**Log entry: densities of states near the Fermi level of crystals of space group P3m1 that contain nitrogen**

Table of densities of states near the Fermi level for 17 crystals of space group P3m1 that contain nitrogen. The calculations were done in CP2K 2026.2 with PBE. All geometries had been relaxed with r2SCAN before this step. For the mean atomic mass, the formula is all we need, so it isn't a result of the calculations.

| crystal | mean atomic mass (u) | DOS within 0.2 eV of the Fermi level (states/eV per atom) |
|---|---|---|
| AlWN2 | 59.71 | 0.664 |
| HfTiCN | 63.09 | 0.382 |
| Ti2VCN2 | 31.12 | 0.460 |
| Zr2VCN2 | 45.57 | 0.406 |
| NbAlN2 | 36.98 | 0.452 |
| Hf2VCN2 | 74.66 | 0.377 |
| NbMo3C2N2 | 54.10 | 0.279 |
| HfNb2CN2 | 67.39 | 0.421 |
| AlMoN2 | 37.74 | 0.749 |
| ZrHf2CN2 | 81.37 | 0.266 |
| TiTaN2 | 64.21 | 0.722 |
| ZrMo2CN2 | 53.86 | 0.501 |
| In3As2N | 84.72 | 0.123 |
| In3Sb2N | 100.33 | 0.237 |
| HfMoCN | 75.11 | 0.366 |
| Ta3NbN4 | 86.47 | 0.204 |
| Ru2Mo2CN3 | 56.01 | 0.820 |

Roughly speaking, density of states near the Fermi level runs against mean atomic mass: a higher mean atomic mass mostly goes with a lower density of states near the Fermi level. Compare TiTaN2 with Zr2VCN2: mean atomic mass is 64.21 u and 45.57 u, density of states near the Fermi level is 0.722 states/eV per atom and 0.406 states/eV per atom. So TiTaN2 has the higher mean atomic mass but the higher density of states near the Fermi level.